**Calculated minimum optical phonon frequency and density of crystals of space group P3m1 that contain phosphorus**

The minimum optical phonon frequency and density shown here for 11 crystals of space group P3m1 that contain phosphorus come from PBE calculations run in ABINIT.

```
crystal   min. optical phonon at Γ (cm⁻¹)  density (g/cm³)
Al3P2N                              93.34            2.526
Al2PN                              149.36            2.691
B2PN                               275.79            3.125
AlGaInP3                            67.47            3.718
AlB2SbP2                            97.36            3.782
AlGaSbP                             62.67            4.129
GaInP2                              58.25            4.329
Ga3P2N                              72.05            4.431
Ga2AsP                              65.60            4.568
In2AsP                              44.95            4.961
GaInSbP                             46.07            4.973
```

Among these, GaInSbP has the highest density (4.973 g/cm³) and Al3P2N has the lowest density (2.526 g/cm³). There is a general tendency here: the density is mostly lower where the minimum optical phonon frequency is higher.

Not every pair fits. The minimum optical phonon frequency of B2PN is higher than that of Al3P2N (275.79 cm⁻¹ against 93.34 cm⁻¹), and still the density of B2PN is higher (3.125 g/cm³ against 2.526 g/cm³). On average, the density is 3.193 g/cm³ for the 4 crystals that contain nitrogen and 4.351 g/cm³ for the rest.